The table lists the mean nearest-neighbour distance and density of 19 crystals that contain aluminium, calculated with PET-OMAD-S in UPET. The column of mean atomic mass is derived from the formula alone and involves no calculation.

| crystal | structure | mean nearest-neighbour distance (Å) | mean atomic mass (u) | density (g/cm³) |
|---|---|---|---|---|
| Cs2AlInCl6 | Fm-3m | 2.681 | 62.0 | 3.462 |
| AlB2AsP2 | Imm2 | 2.064 | 30.9 | 3.472 |
| Al2GaInP4 | Amm2 | 2.383 | 45.3 | 3.492 |
| Ti2AlB6 | R-3m | 1.935 | 20.8 | 4.121 |
| Al5In2As6P | Cm | 2.458 | 60.4 | 4.197 |
| Al2Ga3As3P2 | Cm | 2.401 | 55.0 | 4.199 |
| Sc3AlN4 | P2/c | 2.156 | 27.2 | 4.316 |
| Al2GaAs2N5 | R3m | 1.936 | 34.4 | 4.505 |
| Ti4Al3Ga | Cmmm | 2.782 | 42.8 | 4.559 |
| Al2Ga3SbAs4 | Imm2 | 2.481 | 68.5 | 4.752 |
| Al3NiCu | P3m1 | 2.426 | 40.6 | 4.841 |
| TiNbAl2 | P4/mmm | 2.803 | 48.7 | 5.018 |
| AlGa2Sb3 | I-4m2 | 2.650 | 88.6 | 5.124 |
| YAl4Ni3 | Im-3m | 2.677 | 46.6 | 5.240 |
| AlGa3O6 | Cm | 1.837 | 33.2 | 5.337 |
| AlIn3Sb4 | P-43m | 2.735 | 107.3 | 5.387 |
| Al3NiRhRu | P4mm | 2.527 | 57.3 | 7.494 |
| Al3Cu2Ir | Cmmm | 2.552 | 66.7 | 8.479 |
| AlRu2Si | P4/mmm | 2.538 | 64.3 | 8.487 |

Of all entries, TiNbAl2 has the largest mean nearest-neighbour distance (2.803 Å) and AlGa3O6 the smallest (1.837 Å). Across the table, the mean atomic mass tends to be higher in crystals whose mean nearest-neighbour distance is larger. Compare Ti4Al3Ga and Al2Ga3SbAs4: the mean nearest-neighbour distance is 2.782 Å for Ti4Al3Ga and 2.481 Å for Al2Ga3SbAs4, while the mean atomic mass is 42.8 u and 68.5 u. So the crystal with the larger mean nearest-neighbour distance here has the lower mean atomic mass. AlGa2Sb3 and YAl4Ni3 have nearly the same mean nearest-neighbour distance, 2.650 Å and 2.677 Å, but clearly different mean atomic masses, 88.6 u and 46.6 u.